This table gives Young's modulus and band gap for 18 crystals with the cubic perovskite structure, all values calculated with PBE in SIESTA 5.4.2.

| crystal | Young's modulus (GPa) | band gap (eV) |
|---|---|---|
| KZnF3 | 108.5 | 4.1 |
| LaAlO3 | 325.1 | 3.5 |
| CsMnF3 | 79.3 | 3.4 |
| SrZrO3 | 224.7 | 3.2 |
| YAlO3 | 347.3 | 2.8 |
| KMnF3 | 85.6 | 2.7 |
| KTaO3 | 304.9 | 2.0 |
| KNbO3 | 274.9 | 1.4 |
| NaZnH3 | 73.7 | 0.0 |
| SrFeO3 | 231.2 | 0.0 |
| KCoF3 | 82.7 | 0.0 |
| BaSnO3 | 222.7 | 0.0 |
| AlInO3 | 229.4 | 0.0 |
| TiInO3 | 186.5 | 0.0 |
| BaRuO3 | 218.8 | 0.0 |
| RuPbO3 | 169.0 | 0.0 |
| BaTaO3 | 237.1 | 0.0 |
| KPdF3 | 55.4 | 0.0 |

- The band gap of these crystals shows no clear dependence on their Young's modulus.
- The Young's modulus of SrZrO3 (224.7 GPa) is close to that of BaSnO3 (222.7 GPa), while the band gap is 3.2 eV and 0.0 eV respectively.
- The 12 crystals that contain oxygen have a mean Young's modulus of 247.6 GPa, the others one of 80.9 GPa.